The values in the table below are the elastic constant C44, elastic constant C11, Young's modulus and elastic constant C12 of 12 crystals of three elements, calculated with vdW-DF-C09 using SIESTA 5.4.2.

```
crystal                    C44 (GPa)  C11 (GPa)  Young's modulus (GPa)  C12 (GPa)
ZrNF (half-Heusler)               37        434                  192.4      103.3
BaTaO3 (cubic perovskite)         80        379                  256.3      102.7
LuGaO3 (cubic perovskite)         97        361                  271.0      116.0
MgSnN2 (P3m1)                     42        196                  133.6       86.2
CaSiF6 (Fm-3m)                     9        188                   73.2       10.4
Al2PN (R3m)                       49        181                  141.7       63.0
CdH2O2 (P-3m1)                    25        127                   72.6       67.3
MgScAg2 (Heusler)                 53        113                   93.2       74.3
YH2F (P4/mmm)                      7        103                   52.2        4.0
Zn2TeSe (P3m1)                    20         94                   61.6       52.4
LiMg2Ag (Heusler)                 48         67                   72.5       40.5
Cs2ClF (P4/mbm)                   10         42                   31.2       13.6
```

The highest elastic constant C44 belongs to LuGaO3 and the lowest elastic constant C44 belongs to YH2F, with values of 97 GPa and 7 GPa. The elastic constant C12 and the elastic constant C44 broadly go together here, so that a higher elastic constant C12 usually comes with a higher elastic constant C44. An example that does not follow the pattern is ZrNF, whose elastic constant C12 of 103.3 GPa exceeds the 63.0 GPa of Al2PN, while the elastic constant C44 of ZrNF (37 GPa) is lower than that of Al2PN (49 GPa). The mean elastic constant C44 is 67 GPa for the 3 crystals that contain oxygen and 31 GPa for all the others. With an elastic constant C12 of 103.3 GPa, ZrNF is almost level with BaTaO3 at 102.7 GPa, but the elastic constant C44 is 37 GPa for ZrNF and 80 GPa for BaTaO3.